## Surface energy and mean nearest-neighbour distance of films that contain molybdenum from calculation

Calculated surface energy and mean nearest-neighbour distance of 10 films that contain molybdenum are collected in the table. All values were obtained with r2SCAN in the unnamed code.

| crystal | crystal structure | film | surface energy (J/m²) | mean nearest-neighbour distance (Å) |
|---|---|---|---|---|
| Ti2Mo2CN(100) | I-4m2 | 8.5 Å | 2.0 | 2.02 |
| MoGeO2(11-20) | R-3m | 8.4 Å | 1.0 | 2.05 |
| Ta2Mo2CN(100) | I-4m2 | 8.7 Å | 2.2 | 2.10 |
| MoN(11-20) | WC type | 7.1 Å | 2.1 | 2.12 |
| MoC(11-20) | WC type | 8.7 Å | 3.6 | 2.12 |
| MoP(11-20) | WC type | 9.6 Å | 2.6 | 2.42 |
| MoSi2(11-20) | P6_222 | 6.1 Å | 2.2 | 2.51 |
| W3MoSi8(010) | Cmmm | 7.9 Å | 2.6 | 2.52 |
| RuMo(11-20) | WC type | 6.9 Å | 2.8 | 2.58 |
| W4Mo(0001) | R-3m | 13.6 Å | 3.8 | 2.64 |

- The mean nearest-neighbour distance mostly increases together with the surface energy.
- MoC(11-20) departs from this trend. Its surface energy is higher than that of MoSi2(11-20) (3.6 J/m² against 2.2 J/m²), yet its mean nearest-neighbour distance is smaller (2.12 Å against 2.51 Å).
- W4Mo(0001) has the largest mean nearest-neighbour distance in the table, and Ti2Mo2CN(100) has the smallest mean nearest-neighbour distance.